Crystals of three elements, with calculated maximum zone-centre phonon frequency without LO shift and Fermi velocity

The table below lists maximum zone-centre phonon frequency without LO shift and Fermi velocity for 21 crystals of three elements, calculated with PBEsol in GPAW.

```
crystal	structure	max. phonon at Γ, no LO shift (cm⁻¹)	mean Fermi velocity (×10⁵ m/s)
Sc2CuSn	F-43m	199.45	1.50
Mn2TeS	P3m1	293.93	1.62
HfWSi	half-Heusler	234.15	2.11
TiVSi2	P4/mmm	441.47	2.79
CdSnP2	P3m1	326.39	2.99
Sc2ZnGa	Heusler	236.58	3.06
CrBe2Co	Heusler	560.42	3.33
TiTaW2	P4mm	280.38	4.36
TaCuIr2	P4/mmm	207.96	5.55
LiPd2Bi	Heusler	312.40	6.83
ZrTaC2	P4/mmm	630.98	7.41
Li2CdPt	F-43m	373.47	7.92
LiPtSi	half-Heusler	434.87	8.38
TaNbC2	P4/mmm	623.95	8.66
MgZnSn	half-Heusler	201.73	9.02
InTlPt	half-Heusler	127.18	9.18
In2AsP	P-4m2	298.66	9.50
InCuPt	half-Heusler	218.02	9.62
MgAgSn	half-Heusler	199.88	10.04
Li2AgSn	F-43m	346.02	10.21
CdAg2Au	Heusler	149.61	13.60
```

Of all entries, ZrTaC2 has the highest maximum zone-centre phonon frequency without LO shift (630.98 cm⁻¹) and InTlPt the lowest (127.18 cm⁻¹). In this table the maximum zone-centre phonon frequency without LO shift and the Fermi velocity show no clear relation.